### Calculated density of states near the Fermi level and maximum shift of a host atom for point defects in crystals that contain tantalum

Calculated density of states near the Fermi level and maximum shift of a host atom of 18 point defects in crystals that contain tantalum (rVV10, the unnamed code).

| crystal | crystal structure | defect | DOS within 0.4 eV of the Fermi level (states/eV per atom) | max. shift of a host atom (Å) |
|---|---|---|---|---|
| TaMoSe4 | Cm | Se vacancy (site 2 of 4), cell of 35 atoms | 0.476 | 0.481 |
| Ta2W2TeS7 | P3m1 | Te-on-S antisite (site 3 of 7), cell of 36 atoms | 0.461 | 0.158 |
| Hf4TaTe4S6 | P-3m1 | S interstitial, cell of 46 atoms | 0.439 | 0.376 |
| TaSn4S10 | P-3m1 | Sn vacancy (site 2 of 2), cell of 44 atoms | 0.432 | 0.216 |
| TaS2 | R3m | B interstitial, cell of 25 atoms | 0.430 | 0.179 |
| Hf3TaTeSe7 | P3m1 | Se vacancy (site 5 of 7), cell of 35 atoms | 0.426 | 0.329 |
| TaWSeS3 | P3m1 | S vacancy (site 2 of 6), cell of 35 atoms | 0.414 | 0.077 |
| TaWMoS6 | P3m1 | S-on-W antisite, cell of 36 atoms | 0.361 | 0.161 |
| TaPt3Se4S4 | P3m1 | Se vacancy (site 4 of 4), cell of 35 atoms | 0.356 | 0.096 |
| Ta2Sn3Se10 | C2/m | Ta vacancy, cell of 29 atoms | 0.356 | 0.437 |
| ZrTaSn2Se8 | P2/m | Zr interstitial, cell of 37 atoms | 0.335 | 0.438 |
| TaSn2Se4S2 | P3m1 | Se vacancy (site 2 of 4), cell of 35 atoms | 0.334 | 0.704 |
| Hf2TaSnS8 | P3m1 | S vacancy (site 7 of 8), cell of 47 atoms | 0.325 | 0.052 |
| TaWTeSe3 | P3m1 | H interstitial, cell of 25 atoms | 0.321 | 0.060 |
| TaWMo2S8 | Pmm2 | W-on-S antisite (next to 1 Mo and 2 W), cell of 24 atoms | 0.306 | 0.298 |
| Hf3TaSe6S2 | P2/m | Se vacancy (next to 1 Hf and 2 Ta), cell of 35 atoms | 0.276 | 0.491 |
| TaW3Te4Se4 | P3m1 | Te-on-Se antisite (site 1 of 4), cell of 36 atoms | 0.252 | 0.108 |
| TaWSe2S2 | P3m1 | Se vacancy (next to 3 Ta), cell of 23 atoms | 0.222 | 0.412 |

Of all entries, the Se vacancy in TaSn2Se4S2 has the largest maximum shift of a host atom and the S vacancy in Hf2TaSnS8 the smallest maximum shift of a host atom, at 0.704 Å and 0.052 Å. These entries show no clear dependence of the density of states near the Fermi level on the maximum shift of a host atom.